The table lists the density and volume per atom of 21 crystals that contain yttrium, which we calculate with r2SCAN in the unnamed code.

```
crystal             density (g/cm³)  volume per atom (Å³)
Y2Sc3Al3N8 (Pmm2)               4.7                 11.20
Ba2YCu3O8 (P4/mmm)              6.6                 12.29
Y3Sc4N7 (R3m)                   5.1                 12.77
Y3Sc4N7 (R-3m)                  5.1                 12.77
YAl2N3 (P3m1)                   4.0                 12.80
YScInN3 (P3m1)                  6.3                 12.86
YScAlN3 (Cc)                    4.1                 13.71
YC2 (I4/mmm)                    4.5                 13.93
YIn2N3 (Cmcm)                   6.4                 15.54
Y2Hf2O7 (C2/m)                  6.0                 16.16
Y7AlN8 (Cm)                     4.8                 16.35
YBi3Se2O4 (Amm2)                8.5                 18.33
YAl2 (cubic Laves)              3.9                 20.18
ThYP4 (Pmn2_1)                  6.0                 20.61
LuYNi2Sb2 (P-4m2)               8.4                 20.63
Y4S3O3 (Pnc2)                   4.0                 20.88
TbYGa4 (P6/mmm)                 7.0                 20.92
YTiGe (P4/nmm)                  5.5                 21.00
YP (rock salt)                  4.3                 22.94
Y4O (Pm-3m)                     5.0                 24.44
YSn3 (Fm-3m)                    6.7                 27.53
```

The volume per atom spans from 11.20 Å³ for Y2Sc3Al3N8 to 27.53 Å³ for YSn3. The density does not follow the volume per atom in any clear way across these crystals. A crystal's density is its mean atomic mass divided by its volume per atom. For masses in u and volumes in Å³, the factor 1.6605 yields g/cm³.